The table lists mean nearest-neighbour distance and density of states near the Fermi level for 8 crystals that contain copper, calculated with PBE in Quantum ESPRESSO.

```
crystal,mean nearest-neighbour distance (Å),DOS within 0.2 eV of the Fermi level (states/eV per atom)
CuSnTeSe (R3m),2.78,0.398
LiCuAg (Imma),2.67,0.311
Cu3Sn (P6_3/mmc),2.65,0.268
InCu2 (P6_3/mmc),2.61,0.194
MnZnAlCu (P4mm),2.60,0.431
Co2CuAg (P-6m2),2.57,1.030
CoCu3Ag (Imm2),2.54,0.920
TiAlCoCu (Pmmm),2.53,0.799
```

The mean nearest-neighbour distance ranges from 2.53 Å for TiAlCoCu to 2.78 Å for CuSnTeSe. Where the mean nearest-neighbour distance is larger, the density of states near the Fermi level is usually lower. The tendency does not hold for CuSnTeSe compared with InCu2. With mean nearest-neighbour distance values of 2.78 Å and 2.61 Å, their densities of states near the Fermi level are 0.398 states/eV per atom and 0.194 states/eV per atom, so the density of states near the Fermi level of CuSnTeSe is higher. A second exception is Co2CuAg against TiAlCoCu: the mean nearest-neighbour distance of Co2CuAg is larger (2.57 Å against 2.53 Å), yet its density of states near the Fermi level is higher (1.030 states/eV per atom against 0.799 states/eV per atom).